# Mean nearest-neighbour distance and surface energy of films that contain gallium

The table lists the calculated mean nearest-neighbour distance and surface energy of 9 films that contain gallium, obtained with PET-OMat-S in UPET 0.3.1.

```
crystal,crystal structure,film,mean nearest-neighbour distance (Å),surface energy (J/m²)
VGaC2(11-20),R3m,4.9 Å,1.871,1.718
MnGa(110),P4/mmm,11.3 Å,2.623,1.295
Sc4GaPt3(11-20),R-3m,9.3 Å,2.744,1.070
Al2GaIn2P5(010),Cm,7.9 Å,2.395,0.705
Al3Ga(100),P2_1/m,19.9 Å,2.825,0.616
AlGa(100),Aem2,4.6 Å,2.512,0.616
GaIn4As3P2(11-20),R3m,8.4 Å,2.555,0.442
Ga4SbAs2P(010),Cm,4.1 Å,2.414,0.410
Ga3Sn(010),Cm,10.5 Å,2.587,0.260
```

Al3Ga(100) has the largest mean nearest-neighbour distance in the table, at 2.825 Å, and VGaC2(11-20) the smallest, at 1.871 Å. Across the table, mean nearest-neighbour distance does not follow surface energy in any evident way.